Minimum optical phonon frequency, density and maximum zone-centre phonon frequency without LO shift of crystals of space group P3m1 that contain sulfur

With PBEsol in Quantum ESPRESSO 7.5, the minimum optical phonon frequency, density and maximum zone-centre phonon frequency without LO shift were calculated for 16 crystals of space group P3m1 that contain sulfur. The table collects the results.

\begin{tabular}{lrrr}
\hline
crystal & min. optical phonon at Γ (cm⁻¹) & density (g/cm³) & max. phonon at Γ, no LO shift (cm⁻¹) \\
\hline
ZnPbSeS & 25.2 & 5.94 & 288.67 \\
MgPbSeS & 28.2 & 4.73 & 320.37 \\
Cd3HgSeS3 & 25.3 & 5.73 & 286.26 \\
Zn4SeS3 & 47.3 & 4.55 & 336.48 \\
MgCdTeS & 37.9 & 4.31 & 342.93 \\
CdHg3TeS3 & 15.1 & 7.09 & 273.93 \\
Zn3SeS2 & 37.4 & 4.65 & 334.07 \\
Zn3HgSeS3 & 29.2 & 5.54 & 333.18 \\
MgCd3Se2S2 & 29.0 & 4.67 & 351.59 \\
ZnCd2S3 & 37.6 & 4.67 & 324.89 \\
Hg4Se3S & 19.1 & 7.92 & 245.33 \\
Zn2HgS3 & 30.9 & 5.61 & 336.43 \\
MgCdSeS & 46.9 & 4.06 & 329.68 \\
Zn3CdSeS3 & 40.4 & 4.72 & 337.98 \\
MgZn3S4 & 50.1 & 3.63 & 388.76 \\
ZnHgSeS & 30.1 & 6.60 & 273.26 \\
\hline
\end{tabular}

Of all entries, Hg4Se3S has the highest density (7.92 g/cm³) and MgZn3S4 the lowest (3.63 g/cm³). On the whole, minimum optical phonon frequency and density move in opposite directions: where the minimum optical phonon frequency is higher, the density tends to be lower. One exception is Zn2HgS3: its minimum optical phonon frequency is higher than that of MgCd3Se2S2 (30.9 cm⁻¹ against 29.0 cm⁻¹), yet its density is higher, at 5.61 g/cm³ against 4.67 g/cm³. Of the entries, 6 contain mercury. Their mean density is 6.42 g/cm³, while the remaining crystals average 4.59 g/cm³.